**Calculated formation energy, density, mean nearest-neighbour distance and bulk modulus across crystals that contain tin**

The table lists the formation energy, density, mean nearest-neighbour distance and bulk modulus of 14 crystals that contain tin, which we calculate with rVV10 in the unnamed plane-wave code.

```
crystal	formation energy (eV/atom)	density (g/cm³)	mean nearest-neighbour distance (Å)	bulk modulus (GPa)
PtSn3Se8 (P-3m1)	-0.31	6.4	2.73	39.48
Cu2SnCl6 (R-3)	-0.89	3.6	2.28	20.61
PtSn3Te8 (P-3m1)	-0.17	7.0	3.00	47.17
PtSnSe2S2 (C2/m)	-0.39	6.2	2.53	37.70
WSnTeS3 (P2_1/m)	-0.32	6.0	2.54	32.72
GeSnBi4S8 (C2/m)	-0.49	5.9	2.78	40.96
GeSnPb6Se8 (Cm)	-0.34	6.8	2.77	26.71
GeSnS2 (Pmc2_1)	-0.52	4.4	2.52	31.75
ZnSnS2 (Pm)	-0.61	4.0	2.40	26.00
ZrSnS4 (P2/m)	-1.04	4.0	2.59	36.74
Sn4Se7S (P3m1)	-0.32	5.5	2.74	34.96
TiSn2Se2S4 (C2/m)	-0.66	4.5	2.57	36.52
Sn2Te3S (Fmm2)	-0.14	5.2	2.68	28.18
GeSnSeS (Pm)	-0.43	4.9	2.62	29.72
```

Where the density is higher, the formation energy is usually higher too. GeSnPb6Se8 and Sn2Te3S run against this tendency: GeSnPb6Se8 has the higher density of the two (6.8 g/cm³ against 5.2 g/cm³), yet its formation energy, -0.34 eV/atom, is lower than that of Sn2Te3S, -0.14 eV/atom. PtSnSe2S2 and Sn4Se7S likewise break the pattern. PtSnSe2S2 shows the higher density, 6.2 g/cm³ compared with 5.5 g/cm³, but its formation energy is lower, at -0.39 eV/atom compared with -0.32 eV/atom for Sn4Se7S. The formation energy ranges from -1.04 eV/atom for ZrSnS4 to -0.14 eV/atom for Sn2Te3S. Splitting the table, we find a mean formation energy of -0.21 eV/atom for the 3 crystals that contain tellurium and of -0.55 eV/atom for all others.